## Electronic permittivity, lattice parameter a and Young's modulus of crystals of the CsCl type

For 7 crystals of the CsCl type I calculated the electronic permittivity, lattice parameter a and Young's modulus with PBE, running the calculations in VASP. The table lists the results.

| crystal | electronic relative permittivity | a (Å) | Young's modulus (GPa) |
|---|---|---|---|
| TlI | 6.590 | 4.29 | 17.3 |
| TlCl | 5.061 | 3.90 | 21.1 |
| KI | 3.201 | 4.34 | 13.8 |
| CsI | 3.195 | 4.67 | 13.8 |
| RbI | 3.142 | 4.49 | 14.3 |
| RbCl | 2.586 | 4.00 | 21.9 |
| RbF | 2.267 | 3.45 | 29.6 |

Crystals with a larger lattice parameter a mostly have a lower Young's modulus. Compare RbI with KI. With 4.49 Å against 4.34 Å, RbI has a larger lattice parameter a, yet its Young's modulus of 14.3 GPa is higher than the 13.8 GPa of KI. The Young's modulus goes up and down along KI 13.8 GPa, RbI 14.3 GPa, CsI 13.8 GPa, although only one element changes, down a group.